Crystals of three elements: Poisson's ratio, longitudinal speed of sound, band gap and bulk modulus

This brief covers 6 crystals of three elements. Their Poisson's ratio, longitudinal speed of sound, band gap and bulk modulus were calculated with r2SCAN, run in VASP 6.6.1.

```
crystal   structure  Poisson's ratio  longitudinal speed of sound (km/s)  band gap (eV)  bulk modulus (GPa)
K4SeS        P4/mmm             0.29                                3.88           2.62                19.0
AlAgTe2       I-42d             0.33                                3.67           1.68                47.4
Hg2SeS        P-4m2             0.39                                3.05           0.00                53.5
ThOs2Ge2     I4/mmm             0.30                                4.62           0.00               179.9
GaPd5P       P4/mmm             0.33                                5.22           0.00               184.7
AlB3N4         Amm2             0.21                               13.42           3.85               314.0
```

The Poisson's ratio and the band gap broadly run in opposite directions: crystals with a higher Poisson's ratio generally have a smaller band gap. Compare AlAgTe2 with ThOs2Ge2: the Poisson's ratio is 0.33 against 0.30, so higher for AlAgTe2, while the band gap of AlAgTe2 is larger, 1.68 eV against 0.00 eV.